# Calculated minimum optical phonon frequency and volume per atom for crystals that contain indium

The table below lists the minimum optical phonon frequency and volume per atom of 14 crystals that contain indium, calculated with r2SCAN in the unnamed code.

| crystal | structure | min. optical phonon at Γ (cm⁻¹) | volume per atom (Å³) |
|---|---|---|---|
| InI | Cmcm | 17.93 | 37.84 |
| InAlSb2 | Pmn2_1 | 32.96 | 32.14 |
| AlGa2In2Sb5 | I-4m2 | 38.56 | 31.41 |
| AlInSbAs | Pm | 45.40 | 28.71 |
| Al2In3As5 | I-4m2 | 47.65 | 26.10 |
| LiIn2Sn | Heusler | 69.83 | 24.85 |
| Mg2InAgS4 | I-42m | 57.79 | 23.61 |
| In7Au4Pd | P-43m | 11.19 | 22.86 |
| LiInS2 | I-42d | 88.04 | 22.83 |
| GaInAsN | P3m1 | 50.08 | 19.05 |
| InCuAg2 | I-4m2 | 94.16 | 16.89 |
| Ti3InC | Pm-3m | 171.34 | 15.15 |
| AlGa2In3N6 | P3m1 | 52.79 | 13.28 |
| YIn3O6 | R3 | 133.71 | 13.20 |

Minimum optical phonon frequency and volume per atom run roughly against each other: the crystals with a higher minimum optical phonon frequency mostly have a smaller volume per atom. A counterexample is given by AlInSbAs and In7Au4Pd. Although AlInSbAs has the higher minimum optical phonon frequency (45.40 cm⁻¹ against 11.19 cm⁻¹), a larger volume per atom is obtained for it (28.71 Å³ against 22.86 Å³). In terms of minimum optical phonon frequency, Ti3InC comes out on top with 171.34 cm⁻¹, and In7Au4Pd at the bottom with 11.19 cm⁻¹.